# Crystals that contain lanthanum: formation energy, Debye temperature and Young's modulus

For 12 crystals that contain lanthanum, the table gives the formation energy, Debye temperature and Young's modulus as calculated with PET-OMat-S in UPET.

| crystal | structure | formation energy (eV/atom) | elastic Debye temperature (K) | Young's modulus (GPa) |
|---|---|---|---|---|
| Ca3LaIn4 | I-4m2 | -0.50 | 219.72 | 53.53 |
| CsLaSn2S6 | P4/mmm | -0.85 | 255.00 | 60.58 |
| La3Zn2Tl | P-3m1 | -0.34 | 166.70 | 44.91 |
| LaCu2Pt3 | Cmmm | -0.66 | 258.49 | 144.21 |
| LaYRh6Sn4 | P6/mmm | -0.60 | 318.86 | 159.37 |
| LaPb3 | Cu3Au type | -0.44 | 140.25 | 47.06 |
| LaFe3Si2 | P6/mmm | -0.43 | 394.31 | 148.59 |
| La4Bi3Sb | Pm-3m | -1.09 | 177.69 | 60.17 |
| LaY3Al8 | I-42d | -0.53 | 436.87 | 131.90 |
| LaN | rock salt | -1.37 | 386.18 | 164.88 |
| RbLaSi4 | C222_1 | -0.14 | 286.26 | 62.68 |
| La3ScBr3 | Pm-3m | -1.02 | 197.16 | 46.16 |

Highest value of formation energy: RbLaSi4, -0.14 eV/atom. Lowest value: LaN, -1.37 eV/atom. For these crystals, the formation energy gives no clear indication of the Young's modulus.